The maximum atomic spin moment and change in volume per atom of point defects in crystals that contain carbon from calculation

Using the unnamed code, I obtained the maximum atomic spin moment and change in volume per atom of 16 point defects in crystals that contain carbon at the r2SCAN level. These calculated values are listed in the table.

```
crystal	crystal structure	defect	max. spin moment of an atom (μB)	change in volume (%)
Sc4C3	I-43d	Mn-doped, cell of 28 atoms	3.10	-1.05
Mg2C	antifluorite	Co-doped, cell of 48 atoms	2.26	-0.82
SnC	P6_3mc	6.25% V, +0.8% biaxial strain in the (0001) plane	0.83	-0.80
GeC	wurtzite	Co-doped, cell of 48 atoms	0.79	-0.40
MgCN2	P6_3/mmc	12.5% B	0.18	0.30
K2CO3	C2/c	8.33% B	0.22	0.40
Al4C3	R-3m	Se-doped, cell of 49 atoms	0.12	1.75
TiSiC2	Cm	10% Sb	0.13	2.07
SiC	wurtzite	6.25% Au	0.43	2.88
AgCSN	C2/c	Bi-doped, cell of 32 atoms	0.13	3.75
CuBC4N4	P-43m	Se-doped, cell of 40 atoms	0.40	3.88
CaCO3	R-3c	Cl-doped, cell of 40 atoms	0.21	4.26
CO2	P3_121	Al-doped, cell of 54 atoms	0.09	4.75
MnCN2	R-3m	Ge-doped, cell of 32 atoms	4.37	5.15
Mn3SnC	Pm-3m	Ge-doped, cell of 40 atoms	3.59	5.34
Al4CO4	Cmc2_1	12.5% Pb	0.38	5.87
```

In this set, the maximum atomic spin moment is largest for Ge-doped MnCN2 and smallest for Al-doped CO2, at 4.37 μB and 0.09 μB respectively. Across this set, the change in volume per atom does not follow the maximum atomic spin moment in any clear way.